## Crystals of space group P6/mmm, computed longitudinal speed of sound, mean nearest-neighbour distance, elastic constant C13 and transverse speed of sound

For 11 crystals of space group P6/mmm, longitudinal speed of sound, mean nearest-neighbour distance, elastic constant C13 and transverse speed of sound were computed. The method was PET-OMat-S, and the program was UPET 0.3.1. The table shows the results.

| crystal | longitudinal speed of sound (km/s) | mean nearest-neighbour distance (Å) | C13 (GPa) | transverse speed of sound (km/s) |
|---|---|---|---|---|
| YbPt5 | 4.068 | 2.7435 | 124.28 | 2.080 |
| IrSn | 4.355 | 2.7634 | 90.89 | 2.322 |
| FeNiSn2 | 4.418 | 2.6515 | 52.17 | 2.393 |
| CaZn2Pd3 | 4.516 | 2.6901 | 69.39 | 2.407 |
| ThNi5 | 4.901 | 2.5131 | 103.71 | 2.562 |
| ZnCo | 4.951 | 2.4732 | 40.16 | 2.659 |
| YCo6Ge6 | 5.734 | 2.4649 | 81.47 | 3.217 |
| Ti | 6.400 | 2.7064 | 29.14 | 3.685 |
| HfFe6Si6 | 6.447 | 2.4082 | 87.03 | 3.508 |
| ZrFe6Si6 | 7.032 | 2.4121 | 97.33 | 3.852 |
| YB2 | 8.271 | 2.1705 | 73.59 | 5.395 |

A higher longitudinal speed of sound mostly goes with a smaller mean nearest-neighbour distance. Ti and ThNi5 break the trend. The longitudinal speed of sound is higher for Ti (6.400 km/s) than for ThNi5 (4.901 km/s). The mean nearest-neighbour distance is larger for Ti (2.7064 Å) than for ThNi5 (2.5131 Å). The mean nearest-neighbour distance is largest for IrSn (2.7634 Å) and smallest for YB2 (2.1705 Å).